Shear modulus and elastic constant C13 of crystals that contain sulfur: calculated values

The following table covers 18 crystals that contain sulfur. The shear modulus and elastic constant C13 given there were calculated in GPAW with LDA. The mean atomic mass is simply derived from the formula and is not a calculated result.

<table>
<tr><th>crystal</th><th>structure</th><th>mean atomic mass (u)</th><th>shear modulus (GPa)</th><th>C13 (GPa)</th></tr>
<tr><td>NaAlSeS</td><td>R3m</td><td>40.25</td><td>39.8</td><td>27.8</td></tr>
<tr><td>Li2ZnSnS4</td><td>I-42m</td><td>40.78</td><td>19.6</td><td>37.6</td></tr>
<tr><td>Mg2CdS3</td><td>I-4m2</td><td>42.87</td><td>18.5</td><td>57.0</td></tr>
<tr><td>Mg2SnS3</td><td>P-3m1</td><td>43.92</td><td>42.1</td><td>54.6</td></tr>
<tr><td>NaYS2</td><td>R-3m</td><td>44.00</td><td>34.8</td><td>29.5</td></tr>
<tr><td>KYS2</td><td>R-3m</td><td>48.03</td><td>33.2</td><td>30.8</td></tr>
<tr><td>MgZnSeS</td><td>P3m1</td><td>50.18</td><td>22.7</td><td>43.5</td></tr>
<tr><td>MgCdS2</td><td>P3m1</td><td>50.21</td><td>18.4</td><td>45.4</td></tr>
<tr><td>GeS</td><td>R3m</td><td>52.34</td><td>44.7</td><td>38.1</td></tr>
<tr><td>MoS2</td><td>P6_3/mmc</td><td>53.36</td><td>46.2</td><td>12.1</td></tr>
<tr><td>RbYS2</td><td>R-3m</td><td>59.62</td><td>31.5</td><td>31.5</td></tr>
<tr><td>Y4As2S3</td><td>P-6m2</td><td>66.85</td><td>33.5</td><td>37.2</td></tr>
<tr><td>WMoS4</td><td>P-6m2</td><td>68.01</td><td>47.5</td><td>11.5</td></tr>
<tr><td>BeHgS2</td><td>P-4m2</td><td>68.43</td><td>32.1</td><td>70.4</td></tr>
<tr><td>CdS</td><td>wurtzite</td><td>72.23</td><td>18.4</td><td>51.4</td></tr>
<tr><td>MgHgS2</td><td>P-4m2</td><td>72.25</td><td>16.9</td><td>56.6</td></tr>
<tr><td>WS2</td><td>P6_3/mmc</td><td>82.65</td><td>48.9</td><td>11.1</td></tr>
<tr><td>WMoSe2S2</td><td>P-6m2</td><td>83.64</td><td>45.0</td><td>12.4</td></tr>
</table>

The elastic constant C13 and the shear modulus tend to move in opposite directions: crystals with a higher elastic constant C13 mostly show a lower shear modulus. An exception can be seen in Mg2SnS3, whose elastic constant C13 (54.6 GPa) is higher than that of RbYS2 (31.5 GPa), while its shear modulus (42.1 GPa) is higher than that of RbYS2 (31.5 GPa). The elastic constant C13 is 37.6 GPa for Li2ZnSnS4 and 37.2 GPa for Y4As2S3, practically the same. The shear modulus, by contrast, is 19.6 GPa and 33.5 GPa respectively.